**Calculated band gap and energy above the bulk of single layers**

Here 9 single layers are set side by side by their band gap and energy above the bulk. Every value was computed with PBE+rVV10L using VASP.

| crystal | band gap (eV) | energy above the bulk (J/m²) |
|---|---|---|
| Sn2SeS | 0.901 | 0.47 |
| ReTeS | 0.000 | 0.40 |
| Bi2Te3 | 0.988 | 0.30 |
| WTe2 | 1.133 | 0.34 |
| TaS2 | 0.000 | 0.30 |
| ZrSe2 | 0.423 | 0.26 |
| BiSbTe3 | 0.763 | 0.32 |
| MoS2 | 1.738 | 0.30 |
| SnBiSbTe4 | 0.676 | 0.30 |

Comparing the band gap with the energy above the bulk reveals no obvious pattern among these crystals. A mean energy above the bulk of 0.37 J/m² for the 4 crystals that contain sulfur stands against 0.30 J/m² for all the others. The highest energy above the bulk in the table belongs to Sn2SeS, at 0.47 J/m², while ZrSe2 sits at the other end with 0.26 J/m².